Below are the volume per atom and density of 8 crystals of the Cu3Au type. They were calculated with PBE. The program was the unnamed code. The mean atomic mass is not a result of the calculations. It follows from the formula of each crystal.

| crystal | volume per atom (Å³) | mean atomic mass (u) | density (g/cm³) |
|---|---|---|---|
| Na3Li | 32.77 | 19.0 | 0.96 |
| Cs3Sn | 60.02 | 129.4 | 3.58 |
| CoSi3 | 12.53 | 35.8 | 4.74 |
| Sn3Se | 26.84 | 108.8 | 6.73 |
| Ba3Re | 34.90 | 149.6 | 7.12 |
| BaRu3 | 17.95 | 110.1 | 10.19 |
| YHf3 | 24.20 | 156.1 | 10.71 |
| Os3Br | 15.44 | 162.6 | 17.49 |

The highest density belongs to Os3Br. The lowest density belongs to Na3Li. As a rule, a higher density goes with a higher mean atomic mass in this table. Sn3Se and Cs3Sn form an exception. Sn3Se has the higher density of the two, with 6.73 g/cm³ against 3.58 g/cm³. Its mean atomic mass, however, is lower, with 108.8 u against 129.4 u. For Cs3Sn, the volume per atom is 60.02 Å³. For Sn3Se, it is 26.84 Å³. This gap in volume makes Cs3Sn less dense, even with its heavier atoms. Density is simply mean atomic mass over volume per atom.